Calculated values of volume per atom and density follow for 11 crystals that contain sodium. Method: r2SCAN. Program: GPAW 26.7.0. Unlike the other columns, mean atomic mass is not a calculated value. It is set by the formula.

| crystal | structure | mean atomic mass (u) | volume per atom (Å³) | density (g/cm³) |
|---|---|---|---|---|
| CsKNa2Se2 | P-4m2 | 63 | 36.2 | 2.874 |
| Na6SbPTe8 | Amm2 | 82 | 31.7 | 4.287 |
| NaPb3 | P4/mmm | 161 | 29.1 | 9.198 |
| Na3SbSe4 | I-43m | 63 | 26.3 | 3.999 |
| NaBr | CsCl type | 51 | 25.1 | 3.400 |
| Na3AsS4 | I-43m | 34 | 21.9 | 2.579 |
| NaLiAl2S4 | P3m1 | 27 | 21.6 | 2.043 |
| NaGe3 | Cu3Au type | 60 | 19.1 | 5.232 |
| Na2HCl | R-3m | 21 | 18.3 | 1.867 |
| NaTiO3 | P4mm | 24 | 13.1 | 3.016 |
| NaO | P-62m | 19 | 12.2 | 2.646 |

Crystals with a larger volume per atom mostly have a higher mean atomic mass as well. CsKNa2Se2 and NaPb3 do not fit. With 36.2 Å³ against 29.1 Å³, CsKNa2Se2 has the larger volume per atom. Its mean atomic mass, 63 u, is nonetheless lower than that of NaPb3, 161 u.